For 14 crystals that contain sulfur, the table gives the band gap and effective electron mass as calculated with PBE. The calculations were run in GPAW. The mean atomic mass follows from the formula of each crystal, so it is known before any calculation is run. Not every crystal considered here is necessarily one that can be made, and calculations like these do not settle the question. Some exist only on paper.

| crystal | structure | band gap (eV) | mean atomic mass (u) | electron mass (mₑ) |
|---|---|---|---|---|
| Na8SeS3 | Pm-3m | 2.317 | 30 | 0.276 |
| Mg6Te5S | Cm | 2.014 | 68 | 0.217 |
| Si2Se3S | C2 | 2.441 | 54 | 0.570 |
| LiAuS2 | P1 | 0.322 | 67 | 0.707 |
| Na3Li4AgS4 | P-43m | 2.244 | 28 | 0.294 |
| Ca3MgS4 | Pm-3m | 1.912 | 34 | 0.246 |
| ZnS | P3m1 | 2.012 | 49 | 0.169 |
| Cd2SeSO8 | Amm2 | 2.138 | 39 | 0.407 |
| Mg3Al2S6 | Pnnm | 3.428 | 29 | 0.260 |
| Mg6Al3BS12 | Pm | 2.697 | 28 | 2.361 |
| Zn3Cd5SeS7 | P3m1 | 0.664 | 66 | 0.125 |
| Mg3HgSe2S2 | P3m1 | 1.236 | 62 | 0.171 |
| Al2Ga2Se3S3 | P1 | 1.645 | 53 | 0.241 |
| SiGeTeS3 | P2 | 1.734 | 54 | 0.816 |

As a general tendency, the mean atomic mass and the band gap move in opposite directions: crystals whose mean atomic mass is higher usually have a smaller band gap. Ca3MgS4 and Si2Se3S are one counterexample. The mean atomic mass of Si2Se3S (54 u) is higher than that of Ca3MgS4 (34 u), but the band gap of Si2Se3S (2.441 eV) is larger than that of Ca3MgS4 (1.912 eV).

Another case that does not follow the tendency is Mg6Te5S compared with Al2Ga2Se3S3. With 68 u, Mg6Te5S has the higher mean atomic mass of the two, against 53 u for Al2Ga2Se3S3, but its band gap of 2.014 eV is larger than the 1.645 eV found for Al2Ga2Se3S3. Looking at the band gap column, Mg3Al2S6 comes out on top with 3.428 eV and LiAuS2 at the bottom with 0.322 eV.